## Values of lattice parameter c, density and mean nearest-neighbour distance for crystals of space group P6_422 that contain silicon

The table lists lattice parameter c, density and mean nearest-neighbour distance for 7 crystals of space group P6_422 that contain silicon. All values were calculated with PBEsol in VASP.

| crystal | c (Å) | density (g/cm³) | mean nearest-neighbour distance (Å) |
|---|---|---|---|
| SiO2 | 5.57 | 2.40 | 1.62 |
| CrSi2 | 6.32 | 5.17 | 2.45 |
| VSi2 | 6.32 | 4.76 | 2.47 |
| MoSi2 | 6.57 | 6.36 | 2.55 |
| WSi2 | 6.61 | 9.97 | 2.56 |
| TaSi2 | 6.55 | 9.16 | 2.57 |
| NbSi2 | 6.57 | 5.74 | 2.57 |

The lattice parameter c is largest for WSi2 (6.61 Å). It is smallest for SiO2 (5.57 Å). In most pairs of crystals, the one with the larger lattice parameter c also has the higher density. One exception is NbSi2. Its lattice parameter c of 6.57 Å exceeds the 6.55 Å of TaSi2. Its density, 5.74 g/cm³, is nevertheless lower than the 9.16 g/cm³ of TaSi2. Compare TaSi2 and NbSi2. Their lattice parameter c is almost equal: 6.55 Å and 6.57 Å. Their density is not: 9.16 g/cm³ and 5.74 g/cm³. The lattice parameter c rises steadily along CrSi2 6.32 Å, MoSi2 6.57 Å, WSi2 6.61 Å. In this series one element moves down its group.